### Computed maximum shift of a host atom, defect formation energy and outward shift of the neighbours for a set of titanium vacancies

The table below lists the maximum shift of a host atom, defect formation energy and outward shift of the neighbours of 13 titanium vacancies, all calculated with PBEsol in the unnamed code.

| crystal | crystal structure | defect | max. shift of a host atom (Å) | defect formation energy (eV) | mean outward shift of neighbours (Å) |
|---|---|---|---|---|---|
| Ti3Se4 | P6_3/m | Ti vacancy, cell of 27 atoms | 0.09 | −0.159 | −0.029 |
| TiNb2Mo4 | Fmm2 | Ti vacancy, cell of 27 atoms | 0.07 | 3.068 | −0.012 |
| HfTi | Cm | Ti vacancy (site 3 of 3), cell of 35 atoms | 0.10 | 2.106 | −0.004 |
| TiNbB2 | Amm2 | Ti vacancy, cell of 27 atoms | 0.10 | 5.277 | 0.042 |
| Ti7TaC4 | R3m | Ti vacancy (site 3 of 3), cell of 23 atoms | 0.07 | 4.824 | 0.042 |
| ZrTiN | Cmmm | Ti vacancy, cell of 23 atoms | 0.15 | 3.591 | 0.062 |
| HfTi5N6 | C2/m | Ti vacancy (site 2 of 3), cell of 23 atoms | 0.08 | 3.991 | 0.069 |
| Ti3NbCN3 | R3m | Ti vacancy (site 3 of 3), cell of 31 atoms | 0.11 | 4.193 | 0.079 |
| ZrTi4N5 | I4/m | Ti vacancy, cell of 29 atoms | 0.12 | 3.285 | 0.089 |
| SrTiO3 | P6_3/mmc | Ti vacancy (site 1 of 2), cell of 29 atoms | 0.46 | 14.342 | 0.105 |
| HfTiO4 | P2_1 | Ti vacancy, cell of 23 atoms | 0.35 | 14.749 | 0.188 |
| ZrTi2Pb3O9 | Pmm2 | Ti vacancy, cell of 29 atoms | 1.07 | 13.708 | 0.189 |
| Ti3SeS5 | – | Ti vacancy (next to 5 S and 1 Se), sheet, cell of 26 atoms | 1.40 | 5.778 | 0.279 |

At 14.749 eV, the defect formation energy of the Ti vacancy in HfTiO4 is highest among these crystals, and at −0.159 eV, that of the Ti vacancy in Ti3Se4 is lowest. On the whole, the outward shift of the neighbours follows the defect formation energy, with crystals of higher defect formation energy mostly showing a larger outward shift of the neighbours. Comparing the Ti vacancy in TiNbB2 with the Ti vacancy in ZrTi4N5 shows a departure from the tendency: the Ti vacancy in TiNbB2 has the higher defect formation energy (5.277 eV versus 3.285 eV) but the smaller outward shift of the neighbours (0.042 Å versus 0.089 Å). Taking the 3 crystals that contain oxygen as one group, their mean defect formation energy comes to 14.266 eV, against 3.595 eV for all other crystals in the table. All defects considered here are neutral. Their energies are given for atoms exchanged with the pure elements.